For 10 crystals of space group F-43m, I calculated the density and volume per atom with PBE, using the unnamed plane-wave code. The values are collected below. The mean atomic mass is not a calculated result. It follows directly from the formula.

| crystal | density (g/cm³) | volume per atom (Å³) | mean atomic mass (u) |
|---|---|---|---|
| Fe4Si | 5.9 | 14.11 | 50 |
| AuW7 | 14.4 | 21.34 | 185 |
| In5Sb | 6.6 | 29.15 | 116 |
| RuMoB4 | 4.6 | 14.45 | 40 |
| K4CuPb | 2.8 | 42.20 | 71 |
| InO2 | 6.6 | 12.39 | 49 |
| KBaCeBiO6 | 6.3 | 16.30 | 62 |
| NaB2 | 2.4 | 10.26 | 15 |
| Hf4Br | 8.9 | 29.58 | 159 |
| WTe4 | 7.0 | 33.09 | 139 |

Now compare mean atomic mass and volume per atom. Crystals with a higher mean atomic mass mostly have a larger volume per atom as well. This is a tendency, not a strict rule. Not every pair follows the trend. For AuW7 the mean atomic mass is 185 u and the volume per atom is 21.34 Å³. For K4CuPb they are 71 u and 42.20 Å³. So AuW7 has the higher mean atomic mass, but its volume per atom is smaller. For K4CuPb the volume per atom is 42.20 Å³. No crystal in the table goes above that. For NaB2 it is 10.26 Å³, and none goes below.